The table below lists the maximum zone-centre phonon frequency without LO shift, Young's modulus and Poisson's ratio of 11 crystals of space group P-6m2, all of which were calculated with SevenNet-l3i5 in SevenNet 0.13.0. This type of calculation does not reveal whether each of these crystals can be made, and some of them have only been proposed on paper.

```json
[
  {"crystal": "HfVN2", "max. phonon at Γ, no LO shift (cm⁻¹)": 802, "Young's modulus (GPa)": 313, "Poisson's ratio": 0.3115},
  {"crystal": "CrMo3C2N2", "max. phonon at Γ, no LO shift (cm⁻¹)": 753, "Young's modulus (GPa)": 270, "Poisson's ratio": 0.3739},
  {"crystal": "VMo2C3", "max. phonon at Γ, no LO shift (cm⁻¹)": 746, "Young's modulus (GPa)": 415, "Poisson's ratio": 0.3012},
  {"crystal": "ZrMoN2", "max. phonon at Γ, no LO shift (cm⁻¹)": 695, "Young's modulus (GPa)": 260, "Poisson's ratio": 0.3581},
  {"crystal": "Sc2CdSnO6", "max. phonon at Γ, no LO shift (cm⁻¹)": 666, "Young's modulus (GPa)": 80, "Poisson's ratio": 0.3941},
  {"crystal": "Nb2WCN2", "max. phonon at Γ, no LO shift (cm⁻¹)": 584, "Young's modulus (GPa)": 197, "Poisson's ratio": 0.3720},
  {"crystal": "MgTaInC", "max. phonon at Γ, no LO shift (cm⁻¹)": 566, "Young's modulus (GPa)": 90, "Poisson's ratio": 0.3462},
  {"crystal": "NbAlMoC", "max. phonon at Γ, no LO shift (cm⁻¹)": 522, "Young's modulus (GPa)": 170, "Poisson's ratio": 0.3204},
  {"crystal": "TiCo6Mo", "max. phonon at Γ, no LO shift (cm⁻¹)": 275, "Young's modulus (GPa)": 163, "Poisson's ratio": 0.3720},
  {"crystal": "Sr2NiCuP2", "max. phonon at Γ, no LO shift (cm⁻¹)": 261, "Young's modulus (GPa)": 89, "Poisson's ratio": 0.2860},
  {"crystal": "Mg14AgSb", "max. phonon at Γ, no LO shift (cm⁻¹)": 220, "Young's modulus (GPa)": 26, "Poisson's ratio": 0.3950}
]
```

Of all the crystals in the table, HfVN2 has the highest maximum zone-centre phonon frequency without LO shift at 802 cm⁻¹, while Mg14AgSb has the lowest maximum zone-centre phonon frequency without LO shift at 220 cm⁻¹. The Young's modulus and the maximum zone-centre phonon frequency without LO shift appear to be linked, since a higher Young's modulus generally comes with a higher maximum zone-centre phonon frequency without LO shift in this set. An example that breaks the trend is NbAlMoC, whose Young's modulus of 170 GPa is higher than the 80 GPa of Sc2CdSnO6, but whose maximum zone-centre phonon frequency without LO shift of 522 cm⁻¹ is lower than the 666 cm⁻¹ of Sc2CdSnO6. The crystals MgTaInC and Sr2NiCuP2 show that a similar Young's modulus does not mean a similar maximum zone-centre phonon frequency without LO shift, since their Young's modulus values are 90 GPa and 89 GPa but their maximum zone-centre phonon frequency without LO shift values are 566 cm⁻¹ and 261 cm⁻¹.